# Table of density, mean nearest-neighbour distance and Young's modulus for crystals that contain cadmium

The density, mean nearest-neighbour distance and Young's modulus of 17 crystals that contain cadmium were calculated with LDA, using VASP 6.6.1, and are collected in the table.

```
crystal         structure  density (g/cm³)  mean nearest-neighbour distance (Å)  Young's modulus (GPa)
CaCdSi2O6            C2/c             4.29                                1.738                  122.1
Cd2C         antifluorite             8.36                                2.482                  113.2
CdF2             fluorite             6.65                                2.302                  100.3
Cd2SeS             P4/mmm             6.81                                2.734                   96.7
LiCdN        half-Heusler             6.12                                2.273                   88.2
ZnCdSeS               R3m             5.25                                2.375                   63.2
Zn3CdTe4            P-43m             5.96                                2.630                   58.6
CdSnTeSe             Pmm2             6.79                                2.801                   54.0
ZnCd3TeSe2S            Cm             5.68                                2.467                   51.1
Cd6SeS5              P3m1             5.14                                2.508                   49.8
ZnCd3Te4            P-43m             6.01                                2.679                   46.7
CdSe             wurtzite             5.81                                2.608                   42.9
Cd4Te3S              Pmm2             5.86                                2.645                   42.6
HgCdSe2             P-4m2             7.04                                2.616                   42.0
Cd3Te2Se            I-4m2             5.97                                2.704                   42.0
MgCdTe2              P3m1             4.96                                2.768                   35.0
In2Cd        antifluorite             7.47                                2.913                   19.0
```

Of all the entries, CaCdSi2O6 has the highest Young's modulus, at 122.1 GPa. The lowest is that of In2Cd, at 19.0 GPa. Crystals with a larger mean nearest-neighbour distance mostly have a lower Young's modulus.

CdSnTeSe and HgCdSe2 go against this: CdSnTeSe has the larger mean nearest-neighbour distance (2.801 Å against 2.616 Å), yet its Young's modulus is higher (54.0 GPa against 42.0 GPa). Cd2SeS and MgCdTe2 have nearly the same mean nearest-neighbour distance (2.734 Å and 2.768 Å) but clearly different Young's moduli (96.7 GPa and 35.0 GPa). For the 7 crystals that contain tellurium, the mean Young's modulus is 47.1 GPa. The remaining crystals give 73.7 GPa.